We calculated the distance to the site's neighbours, maximum gap near the Fermi level and maximum atomic spin moment of 7 zirconium-doped crystals with HSE06, using the unnamed code, and the results are listed below.

```
crystal	crystal structure	defect	mean distance to neighbours (Å)	max. gap near the Fermi level (eV)	max. spin moment of an atom (μB)
In4CuAg3Te8	P-4	Zr-doped, cell of 32 atoms	2.82	0.63	0.64
Ca2VO3	C2/m	Zr-doped, cell of 48 atoms	2.29	1.13	2.40
ZnTe	zinc blende	Zr-doped, cell of 32 atoms	2.85	1.33	1.23
BaLaAlS4	P2_1/m	Zr-doped, cell of 28 atoms	2.70	1.70	0.57
Nb2O5	C2/c	Zr-doped, cell of 28 atoms	2.10	2.28	0.77
TaBiO4	P-1	Zr-doped, cell of 24 atoms	2.10	2.86	0.24
CaTa4O11	P6_322	Zr-doped, cell of 32 atoms	2.08	2.96	0.44
```

The maximum atomic spin moment ranges from 0.24 μB for Zr-doped TaBiO4 up to 2.40 μB for Zr-doped Ca2VO3. On the whole, a larger maximum atomic spin moment goes with a smaller maximum gap near the Fermi level in this table. Expect some exceptions. Compare Zr-doped ZnTe with Zr-doped In4CuAg3Te8: Zr-doped ZnTe has a larger maximum atomic spin moment (1.23 μB versus 0.64 μB), and still its maximum gap near the Fermi level of 1.33 eV is larger than the 0.63 eV of Zr-doped In4CuAg3Te8.